### Crystals that contain palladium: Fermi velocity, density of states near the Fermi level and mean nearest-neighbour distance

The values in the table are computed ones: the Fermi velocity, density of states near the Fermi level and mean nearest-neighbour distance of 10 crystals that contain palladium, from OFR2 runs in VASP.

<table>
<tr><th>crystal</th><th>mean Fermi velocity (×10⁵ m/s)</th><th>DOS within 0.2 eV of the Fermi level (states/eV per atom)</th><th>mean nearest-neighbour distance (Å)</th></tr>
<tr><td>InAuPd2 (P4/mmm)</td><td>6.21</td><td>0.19</td><td>2.820</td></tr>
<tr><td>Li2AlPd (F-43m)</td><td>8.52</td><td>0.37</td><td>2.622</td></tr>
<tr><td>MnPd2Sn (Heusler)</td><td>7.23</td><td>0.42</td><td>2.745</td></tr>
<tr><td>LuPd2Sn (Heusler)</td><td>5.81</td><td>0.43</td><td>2.870</td></tr>
<tr><td>PdTeSe (P3m1)</td><td>5.70</td><td>0.44</td><td>2.604</td></tr>
<tr><td>ScPd2Sn (Heusler)</td><td>5.12</td><td>0.47</td><td>2.817</td></tr>
<tr><td>TiPd2Sn (Heusler)</td><td>3.60</td><td>0.60</td><td>2.766</td></tr>
<tr><td>CuPd (CsCl type)</td><td>3.14</td><td>0.96</td><td>2.568</td></tr>
<tr><td>TiPd (Pmma)</td><td>3.11</td><td>1.10</td><td>2.712</td></tr>
<tr><td>PdPt (P4/mmm)</td><td>3.32</td><td>1.84</td><td>2.757</td></tr>
</table>

The highest density of states near the Fermi level belongs to PdPt (1.84 states/eV per atom), the lowest density of states near the Fermi level to InAuPd2 (0.19 states/eV per atom). There is a tendency in the table: a higher Fermi velocity mostly comes with a lower density of states near the Fermi level. The tendency does not hold for Li2AlPd and InAuPd2. The Fermi velocity of Li2AlPd is higher, 8.52 ×10⁵ m/s compared with 6.21 ×10⁵ m/s, but its density of states near the Fermi level, 0.37 states/eV per atom, is higher than that of InAuPd2, 0.19 states/eV per atom.